Data set: band gap and energy above the bulk of sheets that contain bismuth

Here we report the band gap and energy above the bulk for 14 sheets that contain bismuth, all calculated with PBE+D3(BJ) using the unnamed plane-wave code.

```
crystal              form  band gap (eV)  energy above the bulk (J/m²)
Bi3Se4       single layer          0.000                          0.39
BiSbSe3          3 layers          0.267                          0.42
BiSbTeSe2        3 layers          0.492                          0.43
Bi5SbTe8Se       2 layers          0.504                          0.43
BiSb3Te5S    single layer          0.525                          0.60
InBi4SbTe9   single layer          0.658                          0.45
BiSb5Te9     single layer          0.780                          0.45
Bi4Sb2Te9    single layer          0.864                          0.44
Bi3SbTe3Se3  single layer          0.869                          0.42
Bi4Te3S3     single layer          0.996                          0.38
AgBiP2Se6        4 layers          1.275                          0.38
BiSbS2I2     single layer          1.629                          0.45
BiSbN2F2     single layer          1.829                          0.48
Bi2I5Br      single layer          2.568                          0.19
```

At 2.568 eV, the band gap of Bi2I5Br is the largest in the table. Bi3Se4 sits at the other end with 0.000 eV. In these data, the band gap does not follow the energy above the bulk in any clear way.